Crystals that contain strontium compared by mean nearest-neighbour distance, minimum optical phonon frequency and band gap

We ran PBEsol calculations in the unnamed plane-wave code for 10 crystals that contain strontium, and the table gives their mean nearest-neighbour distance, minimum optical phonon frequency and band gap. The column for mean atomic mass is taken from the formula, not from the calculations.

<table>
<tr><th>crystal</th><th>structure</th><th>mean nearest-neighbour distance (Å)</th><th>min. optical phonon at Γ (cm⁻¹)</th><th>mean atomic mass (u)</th><th>band gap (eV)</th></tr>
<tr><td>SrAgGe3</td><td>I4mm</td><td>2.742</td><td>72.02</td><td>82.7</td><td>0.000</td></tr>
<tr><td>Sr2Ti2Sb2OF2</td><td>I4/mmm</td><td>2.403</td><td>77.76</td><td>63.2</td><td>0.000</td></tr>
<tr><td>Sr2HgPt</td><td>R3m</td><td>2.986</td><td>48.81</td><td>142.7</td><td>0.000</td></tr>
<tr><td>BaSrTi2O6</td><td>Fm-3m</td><td>2.129</td><td>−131.47</td><td>41.7</td><td>1.833</td></tr>
<tr><td>BaSrHfTiO6</td><td>P4/nmm</td><td>2.147</td><td>−231.65</td><td>54.7</td><td>1.852</td></tr>
<tr><td>SrAlGaS4</td><td>P4/nbm</td><td>2.385</td><td>58.11</td><td>44.7</td><td>2.453</td></tr>
<tr><td>BaSrZrSnO6</td><td>Pmmm</td><td>2.224</td><td>−87.73</td><td>53.1</td><td>3.571</td></tr>
<tr><td>SrZrO3</td><td>Imma</td><td>2.167</td><td>72.87</td><td>45.4</td><td>3.590</td></tr>
<tr><td>SrCd2F6</td><td>P-3m1</td><td>2.327</td><td>69.99</td><td>47.4</td><td>3.643</td></tr>
<tr><td>Sr2Nb2O7</td><td>C2/m</td><td>1.961</td><td>84.45</td><td>43.0</td><td>4.021</td></tr>
</table>

- The largest mean nearest-neighbour distance in the table belongs to Sr2HgPt, at 2.986 Å. At the other end is Sr2Nb2O7, with 1.961 Å.
- The mean atomic mass and the mean nearest-neighbour distance tend to rise together: a higher mean atomic mass usually comes with a larger mean nearest-neighbour distance.
- The tendency does not hold for BaSrHfTiO6 and SrAlGaS4. The mean atomic mass of BaSrHfTiO6 is higher, at 54.7 u against 44.7 u, but its mean nearest-neighbour distance is smaller: 2.147 Å against 2.385 Å.

One point on the frequencies listed: a negative number marks an imaginary frequency, and that means the crystal is not stable in the structure shown.